Films that contain carbon: density of states near the Fermi level, work function and surface energy

Here 13 films that contain carbon are set side by side by their density of states near the Fermi level, work function and surface energy. Every value was computed with PBEsol using GPAW.

| crystal | crystal structure | film | DOS within 0.2 eV of the Fermi level (states/eV per atom) | work function (eV) | surface energy (J/m²) |
|---|---|---|---|---|---|
| HfC(001) | rock salt | 13.8 Å | 0.13 | 4.18 | 1.9 |
| Hf6CN5(100) | C2/m | 6.8 Å | 0.25 | 2.28 | 1.6 |
| NbSiC2(10-10) | P6_3mc | 8.3 Å | 0.33 | 4.77 | 1.7 |
| TaC(110) | rock salt | 9.4 Å | 0.38 | 4.07 | 3.6 |
| Hf2TiMoC4(010) | C2/m | 6.3 Å | 0.40 | 3.76 | 3.4 |
| ScTaC2(11-20) | R-3m | 4.8 Å | 0.48 | 3.95 | 3.6 |
| Zr2CN(11-20) | R-3m | 6.5 Å | 0.51 | 3.30 | 3.2 |
| GeSn2C(10-10) | P6_3mc | 10.1 Å | 0.51 | 4.56 | 0.6 |
| Mo3P2C(10-10) | R32 | 9.4 Å | 0.54 | 4.44 | 2.5 |
| TaCrC2(10-10) | R-3m | 3.6 Å | 0.63 | 4.26 | 2.7 |
| VWCN(11-20) | R3m | 7.5 Å | 0.63 | 4.31 | 2.6 |
| TiTaC(11-20) | P3m1 | 7.6 Å | 0.76 | 3.43 | 3.3 |
| ZrVWC2(11-20) | R3m | 6.2 Å | 0.76 | 3.62 | 3.1 |

Taken as a group, the 3 crystals that contain hafnium reach an average density of states near the Fermi level of 0.26 states/eV per atom, whereas the rest average 0.55 states/eV per atom. Comparing the surface energy with the density of states near the Fermi level reveals no obvious pattern among these crystals.